# Data for films that contain phosphorus: electron affinity, band gap, ionisation energy and mean nearest-neighbour distance

Values of electron affinity, band gap, ionisation energy and mean nearest-neighbour distance are given for 7 films that contain phosphorus. They were obtained from WC calculations run in SIESTA 5.4.2.

\begin{tabular}{lrrrrrr}
\hline
crystal & crystal structure & film & electron affinity (eV) & band gap (eV) & ionisation energy (eV) & mean nearest-neighbour distance (Å) \\
\hline
LiZnP(110) & half-Heusler & 14.2 Å & 3.0 & 1.04 & 4.0 & 2.44 \\
Li2ZnCdP2(11-20) & R3m & 4.2 Å & 2.5 & 1.60 & 4.1 & 2.45 \\
InBP2(11-20) & R3m & 7.4 Å & 4.4 & 0.61 & 5.0 & 2.11 \\
GaIn2P3(100) & I-4m2 & 8.1 Å & 3.9 & 1.16 & 5.1 & 2.46 \\
In2PN(11-20) & P3m1 & 5.8 Å & 4.5 & 0.65 & 5.2 & 2.24 \\
GaInAsP(11-20) & R3m & 4.0 Å & 3.5 & 1.74 & 5.3 & 2.41 \\
Al3As2P(010) & Imm2 & 11.9 Å & 4.3 & 1.04 & 5.3 & 2.40 \\
\hline
\end{tabular}

- Crystals with a larger electron affinity tend to have a smaller band gap.
- Counter to this, GaIn2P3(100) combines a larger electron affinity than LiZnP(110) (3.9 eV against 3.0 eV) with a larger band gap (1.16 eV against 1.04 eV).
- No crystal in the table exceeds GaInAsP(11-20) in band gap (1.74 eV), and none falls below InBP2(11-20) (0.61 eV).